The table lists minimum direct gap and effective electron mass for 8 crystals that contain lead. All values were calculated with PBE in GPAW. The structures were relaxed beforehand with rev-vdW-DF2.

\begin{tabular}{lrr}
\hline
crystal & minimum direct gap (eV) & electron mass (mₑ) \\
\hline
CdPbCl4 (P2/m) & 3.62 & 0.72 \\
CdPbBr4 (P2/m) & 3.01 & 0.68 \\
PbBr2 (R-3m) & 2.51 & 0.45 \\
PbI2 (R-3m) & 2.21 & 0.34 \\
GePbO2 (Cmc2\_1) & 1.75 & 0.35 \\
CdPbO2 (P4mm) & 1.68 & 0.71 \\
CdPbO2 (P4/nmm) & 1.66 & 0.50 \\
Sc4PbTe7 (P-3m1) & 0.89 & 0.75 \\
\hline
\end{tabular}

There is no clear pattern between the minimum direct gap and the effective electron mass in this data.